The table lists the volume per atom and density of 17 crystals that contain gallium. The values were calculated with SevenNet-0 in SevenNet 0.13.0. Unlike the other values, the mean atomic mass follows directly from the formula.

```
crystal    structure  mean atomic mass (u)  volume per atom (Å³)  density (g/cm³)
AlGa2P3        I-4m2                    43                20.886             3.44
ScAl2GaP4     P4/mmm                    37                17.175             3.54
LiGa2CuS4      I-42m                    42                19.518             3.60
Al5Ga3N8          Pm                    29                11.019             4.30
GaAlSb2         P3m1                    85                30.212             4.67
LaMgGa         P-62m                    78                25.563             5.04
ScAlGaN3        I4mm                    31                10.010             5.08
ScGaCu2O4      P-3m1                    38                12.242             5.18
Ga3SbN2         P3m1                    60                16.880             5.89
Ga2O3            R-3                    37                10.545             5.90
YGa2          P6/mmm                    76                21.174             5.97
Y3GaN4          R-3m                    49                13.536             6.02
GaSb       rock salt                    96                24.324             6.54
LaGaO3        I4/mcm                    51                12.080             7.06
CeGa6Pd       P4/mmm                    83                19.155             7.20
LuGaAg2O4       C2/m                    66                14.228             7.65
GaPt2Re      Heusler                   162                15.743            17.04
```

The volume per atom of GaAlSb2 is 30.212 Å³. This is the largest value in the table. The volume per atom of ScAlGaN3 is the smallest, at 10.010 Å³. Most crystals with a larger volume per atom also show a higher mean atomic mass. Compare ScAl2GaP4 and LaGaO3. The volume per atom is 17.175 Å³ for ScAl2GaP4 and 12.080 Å³ for LaGaO3. The mean atomic mass is 37 u for ScAl2GaP4 and 51 u for LaGaO3. So ScAl2GaP4 has the larger volume per atom but the lower mean atomic mass. Averaged over the 3 crystals that contain antimony, the volume per atom is 23.805 Å³. Averaged over the others, it is 15.920 Å³.